Calculated minimum optical phonon frequency, density and minimum direct gap are given for 6 crystals of space group P6_3/mmc. The calculations were done with PBEsol in SIESTA.

```
crystal  min. optical phonon at Γ (cm⁻¹)  density (g/cm³)  minimum direct gap (eV)
Hf2SN2                             53.53             10.0                     1.89
K2LiAs                             54.67              2.3                     0.55
LiNbO2                             70.85              5.8                     1.66
SrAgP                              81.93              5.5                     0.35
SrLiP                              96.68              3.2                     1.42
Li3P                              128.32              1.5                     2.07
```

Of all entries, the density of Hf2SN2 is highest (10.0 g/cm³). That of Li3P is lowest (1.5 g/cm³). On the whole, the minimum optical phonon frequency is lower in crystals whose density is higher. The trend is not without exceptions. Against this tendency, the minimum optical phonon frequency of SrAgP (81.93 cm⁻¹) is higher than that of K2LiAs (54.67 cm⁻¹), although SrAgP has a higher density (5.5 g/cm³ against 2.3 g/cm³). Averaged over the 3 crystals that contain phosphorus, the density is 3.4 g/cm³. Averaged over the others, it is 6.0 g/cm³.